Lattice parameter b and formation energy in crystals of space group Pmmm that contain oxygen

The table lists the lattice parameter b and formation energy of 8 crystals of space group Pmmm that contain oxygen, calculated with PBE in CP2K.

| crystal | b (Å) | formation energy (eV/atom) |
|---|---|---|
| TiNbW2O8 | 6.8883 | −2.271 |
| SiGePb2O8 | 6.6747 | −1.088 |
| ZrTi2WO8 | 6.6604 | −2.741 |
| Si3SnO8 | 6.2034 | −2.073 |
| BaSrZrSnO6 | 5.9134 | −2.682 |
| BaSrHfSnO6 | 5.8747 | −2.752 |
| BaSrTiSnO6 | 5.7639 | −2.574 |
| YCd4SbS3O | 5.5745 | −0.717 |

The smallest lattice parameter b in the table is that of YCd4SbS3O (5.5745 Å), and the largest lattice parameter b is that of TiNbW2O8 (6.8883 Å). Sorting the crystals by lattice parameter b does not produce any clear ordering in formation energy. Replacing one element by its heavier group homologue, as in BaSrTiSnO6 5.7639 Å, BaSrZrSnO6 5.9134 Å, BaSrHfSnO6 5.8747 Å, changes the lattice parameter b in no single direction.